# Maximum zone-centre phonon frequency without LO shift, mean nearest-neighbour distance and formation energy of crystals of four elements, as calculated

Let's start with the table. It holds the maximum zone-centre phonon frequency without LO shift, mean nearest-neighbour distance and formation energy of 13 crystals of four elements, all computed with LDA in the unnamed plane-wave code.

```
crystal	max. phonon at Γ, no LO shift (cm⁻¹)	mean nearest-neighbour distance (Å)	formation energy (eV/atom)
MnAlNiAu (Pmmm)	332	2.61	-0.191
CaCoNiSn2 (I-4m2)	254	2.62	-0.319
CaCoNiSi2 (I-4m2)	388	2.39	-0.717
SrNbSbS6 (P312)	368	2.49	-0.913
ZrTiSiN (R3m)	583	2.26	-1.305
Cs2CdPbBr6 (Pmm2)	187	2.94	-1.504
Y2ScGaN4 (R-3m)	616	2.26	-1.599
YSc2Al2N5 (Imm2)	739	2.12	-1.737
TaSn2BiO6 (I4/m)	788	2.11	-1.876
BaSrRu2O6 (Imm2)	673	2.08	-2.131
AlGaIn2O6 (P-6m2)	737	1.94	-2.325
CaZr2PbO6 (P4/mmm)	812	2.20	-3.084
CaHf2PbO6 (P4/mmm)	833	2.19	-3.147
```

Of all the crystals here, Cs2CdPbBr6 has the largest mean nearest-neighbour distance, at 2.94 Å, and AlGaIn2O6 has the smallest, at 1.94 Å. As a rough pattern, crystals with a larger mean nearest-neighbour distance tend to have a lower maximum zone-centre phonon frequency without LO shift, though not every pair follows it.

Not every pair fits. For CaZr2PbO6 the mean nearest-neighbour distance is 2.20 Å and for BaSrRu2O6 it is 2.08 Å, so CaZr2PbO6 is ahead there. Its maximum zone-centre phonon frequency without LO shift, however, is higher: 812 cm⁻¹ for CaZr2PbO6, 673 cm⁻¹ for BaSrRu2O6. Look also at CaHf2PbO6 and AlGaIn2O6. Here CaHf2PbO6 has the larger mean nearest-neighbour distance, 2.19 Å against 1.94 Å, while its maximum zone-centre phonon frequency without LO shift, at 833 cm⁻¹, is higher than that of AlGaIn2O6, which is 737 cm⁻¹.